Calculated volume per atom, formation energy and effective electron mass of crystals of four elements

For 6 crystals of four elements, the volume per atom, formation energy and effective electron mass below were calculated with r2SCAN+D3(BJ) using VASP.

```json
[
  {"crystal": "As4TeSeS4 (Imm2)", "volume per atom (Å³)": 28.243, "formation energy (eV/atom)": -0.02, "electron mass (mₑ)": 0.732},
  {"crystal": "BiSbTe2Se (C2/m)", "volume per atom (Å³)": 31.994, "formation energy (eV/atom)": -0.27, "electron mass (mₑ)": 0.105},
  {"crystal": "Bi6Te3Se2S4 (Cm)", "volume per atom (Å³)": 29.565, "formation energy (eV/atom)": -0.34, "electron mass (mₑ)": 0.178},
  {"crystal": "HfSn3Se2S6 (C2/m)", "volume per atom (Å³)": 23.742, "formation energy (eV/atom)": -0.81, "electron mass (mₑ)": 0.520},
  {"crystal": "MgCd2SnO4 (Amm2)", "volume per atom (Å³)": 14.826, "formation energy (eV/atom)": -1.56, "electron mass (mₑ)": 0.378},
  {"crystal": "Li2MgCdF6 (P4/mmm)", "volume per atom (Å³)": 14.184, "formation energy (eV/atom)": -2.81, "electron mass (mₑ)": 0.604}
]
```

A larger volume per atom tends to go with a higher formation energy. BiSbTe2Se is an exception: its volume per atom is larger than that of As4TeSeS4 (31.994 Å³ against 28.243 Å³), yet its formation energy is lower (-0.27 eV/atom against -0.02 eV/atom). Of these crystals, BiSbTe2Se has the largest volume per atom, at 31.994 Å³, and Li2MgCdF6 the smallest volume per atom, at 14.184 Å³.